Calculated density of states near the Fermi level and volume per atom for crystals of three elements

We calculated density of states near the Fermi level and volume per atom for 13 crystals of three elements. All values come from PBEsol calculations carried out in VASP.

```
crystal          structure  DOS within 0.2 eV of the Fermi level (states/eV per atom)  volume per atom (Å³)
Mn2CoO3               Immm                                                        0.6                  9.69
SmCuO3    cubic perovskite                                                        1.5                 10.71
LiW2O6               Fm-3m                                                        0.1                 12.52
Fe2NiAg               P3m1                                                        0.9                 12.55
NiPtMo2               Pmmm                                                        0.8                 13.90
TaPtSi4               Amm2                                                        0.4                 14.32
Ti2AlAs3             P-6m2                                                        0.5                 17.38
LaPt2Si2            P4/nmm                                                        0.5                 17.88
NbCrPb               P-62m                                                        0.8                 18.01
CsCu4S3             P4/mmm                                                        0.5                 18.09
AgAu2Sn                R3m                                                        0.2                 18.60
Zr6NiGe2             P-62m                                                        1.1                 19.09
LuInAu2            Heusler                                                        0.4                 19.73
```

The highest density of states near the Fermi level in the table belongs to SmCuO3 (1.5 states/eV per atom), the lowest to LiW2O6 (0.1 states/eV per atom). The volume per atom and the density of states near the Fermi level vary largely independently of one another across the table. Although the volume per atom of LiW2O6 (12.52 Å³) is close to that of Fe2NiAg (12.55 Å³), the two differ noticeably in density of states near the Fermi level, with 0.1 states/eV per atom against 0.9 states/eV per atom.